Below are mean nearest-neighbour distance and formation energy of 14 crystals of four elements. They come from HSE06 calculations run in the unnamed code. Some of these crystals exist only on paper. Calculations like these cannot show which of them can be made.

| crystal | structure | mean nearest-neighbour distance (Å) | formation energy (eV/atom) |
|---|---|---|---|
| CdHgC2N4 | P-3m1 | 1.520 | 0.315 |
| Ba2Al3InO8 | P3 | 1.924 | -2.809 |
| La2InFeO6 | R-3 | 2.097 | -2.618 |
| Al5As2PN2 | R3m | 2.122 | -0.571 |
| KBaTa2O6 | Fm-3m | 2.185 | -2.865 |
| Al3GaAs2P2 | P-1 | 2.362 | -0.362 |
| ZnInCuSe3 | Cm | 2.467 | -0.676 |
| Al4CoNi2Ir | Pmmm | 2.484 | -0.747 |
| Gd4BiSbO4 | Pmmn | 2.514 | -2.747 |
| Mg2Cd2TeS3 | Cm | 2.523 | -1.055 |
| Cd2Sn2AsP3 | C2 | 2.546 | -0.176 |
| Cu2HgGeTe4 | I-42m | 2.624 | -0.232 |
| Zn2AlAuTe4 | I-42m | 2.653 | -0.513 |
| Zr3Al3PdRh2 | P-62m | 2.660 | -1.011 |

The largest mean nearest-neighbour distance belongs to Zr3Al3PdRh2. The smallest belongs to CdHgC2N4. The mean nearest-neighbour distance and the formation energy show no clear relation in this table.